## Calculated density of states near the Fermi level and defect formation energy of point defects in crystals that contain tungsten

Below, 10 point defects in crystals that contain tungsten are listed together with their density of states near the Fermi level and defect formation energy, which were obtained from r2SCAN calculations in VASP.

| crystal | crystal structure | defect | DOS within 0.4 eV of the Fermi level (states/eV per atom) | defect formation energy (eV) |
|---|---|---|---|---|
| WP2 | C2/m | W interstitial, cell of 37 atoms | 0.3 | 5.37 |
| Zr2WSi2 | P4/mbm | Zr vacancy, cell of 29 atoms | 0.4 | 4.69 |
| Nb2W3 | Fmmm | W vacancy (14-fold site), cell of 34 atoms | 0.6 | 4.14 |
| TaWSi4 | C2/m | Si vacancy (next to 5 Si, 3 Ta and 2 W), cell of 35 atoms | 0.3 | 2.85 |
| NbAl6W | P4/mmm | Nb-on-Al antisite (next to 8 Al, 2 Nb and 2 W), cell of 32 atoms | 0.4 | 1.09 |
| V3Al2WC2 | P3m1 | V-on-Al antisite (next to 6 Al, 3 V and 3 W), cell of 32 atoms | 0.6 | 0.71 |
| TaWN2 | Pmm2 | Ta vacancy (site 1 of 2), cell of 23 atoms | 0.2 | 0.41 |
| V4W3 | I4/mmm | V-on-W antisite (8-fold site), cell of 35 atoms | 1.1 | 0.01 |
| Ta3W4 | R3 | W-on-Ta antisite, cell of 35 atoms | 0.5 | -0.32 |
| TiNbAl12W2 | Pmmm | Nb-on-W antisite, cell of 32 atoms | 0.2 | -1.35 |

The highest defect formation energy in the table is found for the W interstitial in WP2 (5.37 eV), the lowest for the Nb-on-W antisite in TiNbAl12W2 (-1.35 eV). The defect formation energy does not follow the density of states near the Fermi level in any clear way here.

All defects are neutral. Their energies are given for atoms exchanged with the pure elements.